**Computed work function and density of states near the Fermi level for films with (001) faces that contain silicon**

The table lists the work function and density of states near the Fermi level of 8 films with (001) faces that contain silicon, calculated with WC in GPAW. The geometries come from a prior relaxation with PBE.

```
crystal          crystal structure                    film  work function (eV)  DOS within 0.2 eV of the Fermi level (states/eV per atom)
NiSi(001)                    P2_13                   9.0 Å                 4.8                                                       0.35
WSi2(001)                   I4/mmm                  15.6 Å                 4.5                                                       0.39
Co2PtIrSi4(001)                  –  9 Å, Pt at the surface                 4.9                                                       0.43
Co2PdIrSi4(001)                  –  9 Å, Pd at the surface                 4.7                                                       0.45
Co2IrRuSi4(001)                  –  9 Å, Ru at the surface                 4.6                                                       0.51
MoSi2(001)                  I4/mmm                   7.9 Å                 4.5                                                       0.53
TiSi2(001)                    Fddd                   6.4 Å                 3.8                                                       0.92
TiSi(001)                     Pnma                   5.0 Å                 4.3                                                       1.26
```

- TiSi(001) has the highest density of states near the Fermi level (1.26 states/eV per atom) and NiSi(001) the lowest density of states near the Fermi level (0.35 states/eV per atom).
- A higher density of states near the Fermi level mostly goes with a smaller work function, though not in every case.
- The trend does not hold for Co2PdIrSi4(001) and WSi2(001), among others: Co2PdIrSi4(001) has the higher density of states near the Fermi level of the two (0.45 states/eV per atom against 0.39 states/eV per atom) but a larger work function (4.7 eV against 4.5 eV).